## Mean nearest-neighbour distance and formation energy for a set of crystals of two elements

For 17 crystals of two elements, the table gives the mean nearest-neighbour distance and formation energy as calculated with PET-OMat-S in UPET.

```
crystal,structure,mean nearest-neighbour distance (Å),formation energy (eV/atom)
Ge7Sn3,R3m,2.576,0.07
Co5Pd,P-6m2,2.468,0.05
CrW7,C2/m,2.719,0.04
ReW4,R-3m,2.737,0.03
Si3Ge13,P3m1,2.453,0.02
Al7Ga,Fm-3m,2.866,0.01
PtRu4,P-3m1,2.655,0.00
Ni2Mo3,C2/m,2.551,0.00
NbW4,Fmmm,2.751,-0.03
Mg3Pb,P6_3/mmc,3.213,-0.04
TaZn2,Cmmm,2.765,-0.05
Ga3Re,P4_2/mnm,2.524,-0.09
Rb3Bi,P6_3/mmc,3.811,-0.32
Mg3As2,Pn-3m,2.694,-0.45
NbIr,P4/mmm,2.817,-0.51
RhGe,Pnma,2.482,-0.53
TiB,Pnma,2.078,-0.84
```

The mean nearest-neighbour distance does not follow the formation energy in any evident way in this table. The mean nearest-neighbour distance ranges from 2.078 Å for TiB to 3.811 Å for Rb3Bi.